We calculated the band gap and formation energy of 9 crystals of 5 elements with PBE, running the calculations in GPAW. The table gathers the results. The mean atomic mass in the table is not a result of the calculations. It follows directly from the chemical formula.

| crystal | structure | mean atomic mass (u) | band gap (eV) | formation energy (eV/atom) |
|---|---|---|---|---|
| NbCrW2AsP | Pm | 103 | 0.000 | -0.16 |
| ZrHfNbNiSi4 | Pm | 67 | 0.000 | -0.56 |
| Ba2SrZrTi2O9 | Cmmm | 46 | 2.073 | -3.13 |
| Y3ZnTlAs3P | R3m | 88 | 0.977 | -0.79 |
| MgIn2Cd2SiO8 | Cm | 45 | 1.058 | -1.73 |
| HfSiGeSnO8 | Pmmm | 44 | 1.258 | -2.12 |
| Ni2PtRuSi2Ge2 | P1 | 77 | 0.000 | -0.45 |
| Ti2TaNbAl4Ru8 | I4/mmm | 80 | 0.000 | -0.71 |
| Si2Ge2SN4O | Cm | 31 | 3.330 | -0.77 |

There is a tendency here, though not a strict law. A higher formation energy generally goes with a smaller band gap. Not every pair follows this rule. Si2Ge2SN4O has a higher formation energy than MgIn2Cd2SiO8 (-0.77 eV/atom against -1.73 eV/atom), yet its band gap is larger: 3.330 eV against 1.058 eV. A mean formation energy of -1.94 eV/atom for the 4 crystals that contain oxygen stands against -0.53 eV/atom for all the others.